Tblite 0.8.0 was used with GFN1-xTB for all entries. The table holds maximum shift of a host atom, outward shift of the neighbours and density of states near the Fermi level. It covers 8 sulfur vacancies.

| crystal | crystal structure | defect | max. shift of a host atom (Å) | mean outward shift of neighbours (Å) | DOS within 0.4 eV of the Fermi level (states/eV per atom) |
|---|---|---|---|---|---|
| NbW2MoS8 | Pmm2 | S vacancy (site 4 of 4), cell of 23 atoms | 0.1 | -0.07 | 0.35 |
| TaWMo2S8 | Imm2 | S vacancy (site 2 of 4), cell of 23 atoms | 0.1 | -0.10 | 0.35 |
| NbMo3S8 | Pmm2 | S vacancy (site 4 of 4), cell of 23 atoms | 0.1 | -0.10 | 0.41 |
| NbMoS4 | R3m | S vacancy (site 3 of 4), cell of 23 atoms | 0.1 | -0.09 | 0.59 |
| NbW3S8 | Pmm2 | S vacancy (site 2 of 4), cell of 23 atoms | 0.2 | -0.13 | 0.19 |
| Ti3SeS5 | – | S vacancy (site 2 of 5), sheet, cell of 26 atoms | 0.4 | 0.37 | 0.60 |
| NbWMo2S8 | P3m1 | S vacancy (site 6 of 8), cell of 35 atoms | 0.1 | -0.12 | 0.31 |
| NbW2S6 | – | S vacancy (next to 1 Nb and 2 W), sheet, cell of 26 atoms | 0.3 | -0.12 | 0.56 |

- There is a trend here. Where the density of states near the Fermi level is higher, the outward shift of the neighbours is mostly larger as well.
- An exception is the S vacancy in NbW2S6 compared with the S vacancy in NbW2MoS8. Its density of states near the Fermi level is higher: 0.56 states/eV per atom versus 0.35 states/eV per atom. Its outward shift of the neighbours is smaller: -0.12 Å versus -0.07 Å.
- Among these crystals, the S vacancy in Ti3SeS5 has the highest density of states near the Fermi level. The S vacancy in NbW3S8 has the lowest one.